Results for single layers that contain sulfur: work function, density of states near the Fermi level, mean nearest-neighbour distance and energy above the bulk

Calculations with PBE+D3(BJ) in GPAW have given us the work function, density of states near the Fermi level, mean nearest-neighbour distance and energy above the bulk of 6 single layers that contain sulfur, which are set out in the table below.

```
crystal,work function (eV),DOS within 0.2 eV of the Fermi level (states/eV per atom),mean nearest-neighbour distance (Å),energy above the bulk (J/m²)
ScNbS4,6.08,0.103,2.463,0.48
Hf3TaSe5S3,5.08,0.294,2.564,0.45
TaSnS4,5.53,0.409,2.493,0.41
NbMo2S6,5.97,0.454,2.414,0.61
ReMoS4,4.54,0.506,2.389,0.58
NbWSe3S,5.47,0.669,2.493,0.62
```

Of all the entries, NbWSe3S shows the highest energy above the bulk, namely 0.62 J/m², and TaSnS4 the lowest, namely 0.41 J/m². On the whole, crystals with a higher energy above the bulk also tend to have a higher density of states near the Fermi level, although the trend is not without exceptions. The comparison between ScNbS4 and TaSnS4 runs the other way. Although the energy above the bulk of ScNbS4 is higher, at 0.48 J/m² against 0.41 J/m², its density of states near the Fermi level is lower, at 0.103 states/eV per atom against 0.409 states/eV per atom. For the rest of the table the mean energy above the bulk is 0.48 J/m², whereas for the 3 crystals that contain niobium it is 0.57 J/m².